## Crystals that contain titanium and their calculated minimum optical phonon frequency, formation energy and mean nearest-neighbour distance

Calculations with MACE-MPA-0 in MACE 0.3.16 give the minimum optical phonon frequency, formation energy and mean nearest-neighbour distance listed below for 8 crystals that contain titanium.

```
crystal              min. optical phonon at Γ (cm⁻¹)  formation energy (eV/atom)  mean nearest-neighbour distance (Å)
TiNbGe4 (F222)                                   102                     -0.4126                                 2.66
TiTaAl4 (Amm2)                                   148                     -0.3463                                 2.72
Zr2TiPb3O9 (Cmmm)                               -137                     -2.5159                                 2.14
Ti3VSi4 (Pmmm)                                    61                     -0.4685                                 2.57
Hf2TiPb3O9 (P4/mmm)                             -211                     -2.6082                                 2.19
Ti2AlCu (Pmmm)                                   129                     -0.2164                                 2.73
TiNi3 (Cu3Au type)                               190                     -0.4608                                 2.55
ZrTiSi2 (Pmn2_1)                                 129                     -0.8426                                 2.52
```

Crystals with a larger mean nearest-neighbour distance tend to have a higher formation energy as well. One exception concerns Ti3VSi4 and TiNi3. The mean nearest-neighbour distance is larger for Ti3VSi4 (2.57 Å) than for TiNi3 (2.55 Å), while the formation energy of Ti3VSi4, at -0.4685 eV/atom, is lower than that of TiNi3, at -0.4608 eV/atom.

Negative values in the phonon table are to be read as imaginary frequencies. Where one occurs, the structure in this form is not stable.